Table of mean nearest-neighbour distance and Poisson's ratio for crystals of three elements

Each row holds one of 9 crystals of three elements. The columns give mean nearest-neighbour distance and Poisson's ratio. The values come from calculations with rev-vdW-DF2 in Quantum ESPRESSO 7.5.

| crystal | structure | mean nearest-neighbour distance (Å) | Poisson's ratio |
|---|---|---|---|
| TaWTe4 | P-6m2 | 2.78 | 0.2134 |
| ZrSeS | P2/m | 2.61 | 0.2154 |
| MoSeS | P3m1 | 2.47 | 0.2311 |
| ScAlCl6 | R3 | 2.36 | 0.2679 |
| SiBiTe3 | P-31m | 2.63 | 0.2742 |
| CdH2O2 | P-3m1 | 1.26 | 0.2862 |
| B2PN | P-6m2 | 1.69 | 0.2934 |
| BaSnO2 | P4mm | 2.34 | 0.2939 |
| KZnF3 | cubic perovskite | 2.21 | 0.2980 |

- The table shows a tendency. As the mean nearest-neighbour distance grows, the Poisson's ratio mostly falls.
- One exception is SiBiTe3. Its mean nearest-neighbour distance of 2.63 Å exceeds the 2.47 Å of MoSeS. Its Poisson's ratio, 0.2742, is nevertheless higher than the 0.2311 of MoSeS.
- The comparison of BaSnO2 with CdH2O2 gives one more exception. The mean nearest-neighbour distance is 2.34 Å for BaSnO2 and 1.26 Å for CdH2O2, so BaSnO2 has the larger value. The Poisson's ratio is 0.2939 for BaSnO2 and 0.2862 for CdH2O2, which makes it higher for BaSnO2.
- The crystals ZrSeS and SiBiTe3 have nearly the same mean nearest-neighbour distance, 2.61 Å and 2.63 Å. Their Poisson's ratio differs clearly, with 0.2154 for ZrSeS and 0.2742 for SiBiTe3.